**Results for crystals that contain antimony: band gaps**

The table lists the band gaps of 8 crystals that contain antimony, calculated with r2SCAN50 in VASP. A relaxation with HSE06 precedes these calculations and supplies the crystal structures. We take the mean atomic mass from the formula, not from the calculations.

| crystal | structure | band gap (eV) | mean atomic mass (u) |
|---|---|---|---|
| IrSbSe | P2_13 | 4.4 | 131 |
| RhIr3Sb4Se4 | R3 | 4.1 | 124 |
| RhIrSb2Se2 | P2_1 | 3.8 | 116 |
| Rh3IrSb4Se4 | R3 | 3.6 | 109 |
| RhSbSe | P2_13 | 3.6 | 101 |
| Ga4SbAs3 | P6_3mc | 3.1 | 78 |
| Ga4SbAs3 | Cmc2_1 | 3.1 | 78 |
| Ga4SbAs3 | Pm | 2.7 | 78 |

- Ga4SbAs3 (Pm) marks the lower end of the band gap values with 2.7 eV, and IrSbSe the upper end with 4.4 eV.
- Crystals with a higher mean atomic mass mostly have a larger band gap as well.
- The 5 crystals that contain selenium have a mean band gap of 3.9 eV, the others a mean of 3.0 eV.